**Calculated volume per atom and formation energy of crystals that contain boron**

For 9 crystals that contain boron, the volume per atom and formation energy given below were calculated with LDA using CP2K.

| crystal | structure | volume per atom (Å³) | formation energy (eV/atom) |
|---|---|---|---|
| AlB2Sb3 | P-6m2 | 21.713 | 0.54 |
| GaBSb2 | R3m | 22.423 | 0.28 |
| ScB2As3 | P-3m1 | 15.290 | 0.08 |
| AlGaBAs3 | Cm | 19.653 | -0.04 |
| MgB2 | P6/mmm | 9.363 | -0.05 |
| Al2InBAs4 | P3m1 | 21.304 | -0.08 |
| Ti2B | Fd-3m | 13.716 | -0.25 |
| BNO4 | I-4 | 7.779 | -1.13 |
| B2O3 | P3_121 | 8.610 | -2.62 |

The volume per atom ranges from 7.779 Å³ for BNO4 to 22.423 Å³ for GaBSb2. The volume per atom broadly follows the formation energy: crystals whose formation energy is higher mostly have a larger volume per atom. Although the formation energy of ScB2As3 is higher than that of Al2InBAs4 (0.08 eV/atom against -0.08 eV/atom), its volume per atom is smaller (15.290 Å³ against 21.304 Å³). Crystals that contain aluminium, 3 in number, average a volume per atom of 20.890 Å³, the others 12.863 Å³.